The table lists the lattice parameter a and elastic constant C11 of 16 crystals of space group P3m1 that contain carbon. All values were calculated with PET-OMat-S in UPET 0.3.1.

| crystal | a (Å) | C11 (GPa) |
|---|---|---|
| CrW3CN3 | 2.8501 | 604 |
| Ti2NbCN2 | 3.0718 | 461 |
| Hf5NbCN5 | 3.2166 | 439 |
| Hf3W3CN5 | 3.1619 | 424 |
| NbCrMo2C2 | 3.0340 | 423 |
| Nb4V2C3N3 | 3.1092 | 419 |
| VSiC2 | 3.1140 | 344 |
| V3WSi2C2 | 2.9944 | 330 |
| VMoSi2C4 | 3.1187 | 328 |
| TiGe3C4 | 3.2781 | 328 |
| TiV3Al2C2 | 2.9447 | 301 |
| Si2GeSnC2 | 3.5170 | 185 |
| Ti4MoAs4C | 3.2567 | 178 |
| Si3Ge5Sn3C | 4.0366 | 110 |
| MgAl2GeC | 3.7460 | 109 |
| Ge2Pb3C | 4.2890 | 63 |

The lattice parameter a ranges from 2.8501 Å for CrW3CN3 to 4.2890 Å for Ge2Pb3C. The elastic constant C11 tends to fall as the lattice parameter a rises. It is mostly lower where the lattice parameter a is larger. Hf5NbCN5 is an exception. Its lattice parameter a is larger than that of TiV3Al2C2, 3.2166 Å against 2.9447 Å. Yet its elastic constant C11 is higher, 439 GPa against 301 GPa.